# Effective electron mass and band gap for a set of crystals of three elements

Each row gives effective electron mass and band gap for one of 8 crystals of three elements. The values come from WC calculations in SIESTA. Relaxation of the structures was done earlier with PBEsol, not with the method used here.

```
crystal   structure  electron mass (mₑ)  band gap (eV)
LuPO4      I4_1/amd                0.46           5.90
Hf3GeO8          C2                0.81           5.04
ZrTiO4         Pnc2                2.55           3.13
LuVO4      I4_1/amd                1.07           2.87
Sn2Bi2O7      Fd-3m                0.39           2.69
BaTiO3         Amm2                0.67           2.04
HfSiC2         P3m1                0.65           0.95
ZrSiC2         P3m1                3.26           0.64
```

No clear link between the band gap and the effective electron mass is seen here. For ZrSiC2 the effective electron mass is 3.26 mₑ, the largest value here. For Sn2Bi2O7 it is 0.39 mₑ, the smallest value.